The mean nearest-neighbour distance and surface energy of films that contain magnesium

This table gives 10 films that contain magnesium and their mean nearest-neighbour distance and surface energy. All values come from MACE-MPA-0 calculations run in MACE 0.3.16.

\begin{tabular}{lrrrr}
\hline
crystal & crystal structure & film & mean nearest-neighbour distance (Å) & surface energy (J/m²) \\
\hline
Mg3Te2Se(10-10) & P6\_3mc & 7.8 Å & 2.6493 & 0.277 \\
MgCdSe2(11-20) & P3m1 & 8.6 Å & 2.5707 & 0.329 \\
Mg5ZnO6(100) & C2/m & 12.7 Å & 2.1229 & 0.707 \\
Mg2SO(110) & P4/mmm & 19.4 Å & 2.2269 & -0.444 \\
MgPtO2(11-20) & R-3m & 8.9 Å & 1.9582 & 0.842 \\
MgZn5O6(10-10) & P31m & 14.6 Å & 1.9699 & 0.930 \\
LiMgN(001) & Pnma & 5.0 Å & 1.9921 & 1.681 \\
Mg2PCl(11-20) & P-6m2 & 13.4 Å & 2.5363 & 0.248 \\
MgHf2O5(001) & Cmcm & 10.5 Å & 1.9785 & 1.626 \\
MgSiN2(100) & Pna2\_1 & 10.6 Å & 1.7953 & 2.029 \\
\hline
\end{tabular}

- The smallest mean nearest-neighbour distance is found for MgSiN2(100), with 1.7953 Å. The largest is found for Mg3Te2Se(10-10), with 2.6493 Å.
- The table shows a tendency. The larger the mean nearest-neighbour distance, the lower the surface energy, in most cases.
- LiMgN(001) goes against this tendency when set beside MgPtO2(11-20). Its mean nearest-neighbour distance is larger (1.9921 Å against 1.9582 Å). Its surface energy is higher (1.681 J/m² against 0.842 J/m²).
- Mg3Te2Se(10-10) and Mg2SO(110) likewise depart from the pattern. Although Mg3Te2Se(10-10) has a larger mean nearest-neighbour distance (2.6493 Å versus 2.2269 Å), its surface energy is higher (0.277 J/m² versus −0.444 J/m²).